The formation energy, density, volume per atom and Debye temperature in the following table were computed in the unnamed code with PBEsol, for 15 crystals that contain antimony.

| crystal | formation energy (eV/atom) | density (g/cm³) | volume per atom (Å³) | elastic Debye temperature (K) |
|---|---|---|---|---|
| AlGaSbP (P3m1) | -0.2493 | 4.3 | 24.23 | 335.75 |
| SbP3 (Pm) | 0.0954 | 4.4 | 20.04 | 301.78 |
| BaNa2CdSb2 (Pmc2_1) | -0.6196 | 4.9 | 30.39 | 178.92 |
| AlGa3Sb2As2 (Cm) | -0.2016 | 5.1 | 25.61 | 294.80 |
| AlGa2In3Sb4P2 (C2) | -0.1303 | 5.2 | 28.39 | 253.01 |
| AlGa2Cd3Sb3Te3 (Cm) | -0.2240 | 5.5 | 31.24 | 206.92 |
| GaSb (rock salt) | 0.0283 | 6.9 | 23.13 | 205.34 |
| TiCrSb2 (P-3m1) | -0.1915 | 7.0 | 20.24 | 330.75 |
| BaZnPdSb2 (P4/nmm) | -0.7066 | 7.5 | 24.38 | 217.41 |
| V6SnSb (Pm-3) | -0.1948 | 7.8 | 14.58 | 404.28 |
| LaAgSb2 (P4/nmm) | -0.7753 | 8.0 | 25.52 | 237.55 |
| Na2LiLu3Rh3Sb3 (Imm2) | -0.6414 | 9.6 | 18.05 | 288.58 |
| TaSiSb (P4/nmm) | -0.3836 | 10.2 | 17.88 | 400.94 |
| La4Pt4Bi3Sb (P-43m) | -1.0532 | 10.8 | 26.68 | 203.00 |
| Hf2AlPt2Sb (I-42d) | -0.9886 | 12.3 | 20.19 | 287.99 |

As a rule, a larger volume per atom goes with a lower Debye temperature in this table, with some exceptions. Compare AlGaSbP and Na2LiLu3Rh3Sb3: the volume per atom is larger for AlGaSbP (24.23 Å³, against 18.05 Å³), but the Debye temperature is higher (335.75 K, against 288.58 K).

Of AlGa3Sb2As2 and GaSb, AlGa3Sb2As2 has the larger volume per atom, 25.61 Å³ to 23.13 Å³, and still its Debye temperature (294.80 K) is higher than that of GaSb (205.34 K). So this pair breaks the tendency too. With volumes per atom of 18.05 Å³ and 17.88 Å³, Na2LiLu3Rh3Sb3 and TaSiSb hardly differ in this respect. In Debye temperature, though, they are clearly apart: 288.58 K for Na2LiLu3Rh3Sb3 and 400.94 K for TaSiSb.